Calculated elastic constant C11, lattice parameter a and elastic constant C44 for crystals of the CsCl type

PET-OMat-S calculations in UPET 0.3.1 gave the elastic constant C11, lattice parameter a and elastic constant C44 listed here for 8 crystals of the CsCl type.

| crystal | C11 (GPa) | a (Å) | C44 (GPa) |
|---|---|---|---|
| ScAg | 89.7 | 3.4372 | 40.80 |
| CaIn | 28.1 | 3.8675 | 34.09 |
| TiZn | 136.9 | 3.1460 | 94.90 |
| ZrRh | 110.8 | 3.2944 | 38.80 |
| YAg | 96.3 | 3.6444 | 30.70 |
| GdIn | 45.8 | 3.8034 | 43.46 |
| MnPd | 116.6 | 3.1216 | 76.09 |
| LaAg | 74.2 | 3.8346 | 18.68 |

At 136.9 GPa, the elastic constant C11 of TiZn is the highest in the table. At 28.1 GPa, that of CaIn is the lowest. Lattice parameter a and elastic constant C11 mostly run opposite: a larger lattice parameter a usually comes with a lower elastic constant C11. TiZn and MnPd are an exception. With 3.1460 Å against 3.1216 Å, TiZn has the larger lattice parameter a, yet its elastic constant C11 of 136.9 GPa is higher than the 116.6 GPa of MnPd. With one element replaced by the next in its group, the elastic constant C11 follows no single direction: ScAg 89.7 GPa, YAg 96.3 GPa, LaAg 74.2 GPa.